This table holds calculated formation energy and density for 8 crystals of space group I-4m2. The method is MACE-MPA-0, and the program is MACE.

```
crystal     formation energy (eV/atom)  density (g/cm³)
FeCoPd2                           0.00            9.888
ThGaSi                           -0.65            8.561
GaPbBiTe4                        -0.14            6.754
Ge3SnPb2                          0.18            6.718
Ga3Bi2P                          -0.07            6.420
HfTiO4                           -3.46            6.175
GeAs2Te2S2                        0.09            5.396
TiNbO4                           -2.90            4.531
```

The density and the formation energy vary here without any clear connection. The density ranges from 4.531 g/cm³ for TiNbO4 up to 9.888 g/cm³ for FeCoPd2.